# Formation energy and mean nearest-neighbour distance for a set of crystals of space group R3m

Consider 12 crystals of space group R3m. For each of them, formation energy and mean nearest-neighbour distance were calculated with r2SCAN, using VASP, and the results are collected in the table.

```
crystal,formation energy (eV/atom),mean nearest-neighbour distance (Å)
CdSnSeS,-0.522,2.83
AlHgSbS,-0.362,2.46
Al3Ga2Sb4P,-0.287,2.57
Ti4TaC2N3,-1.501,2.14
Zn2HgS3,-0.683,2.36
B4As2PN,-0.052,1.86
B5Sb2AsP2,0.054,2.04
In2SbP,-0.243,2.63
MgSnSb2,-0.161,2.79
Na2Ti3Cl8,-1.834,2.52
AlGa6P4N3,-0.381,2.10
MnBiO3,-1.699,2.01
```

For this set, knowing formation energy tells us little about mean nearest-neighbour distance. Among the crystals, 5 contain phosphorus. Their mean formation energy is −0.182 eV/atom, while that of the others is −0.966 eV/atom. At the top of the range stands B5Sb2AsP2, with a formation energy of 0.054 eV/atom. At the bottom stands Na2Ti3Cl8, with −1.834 eV/atom.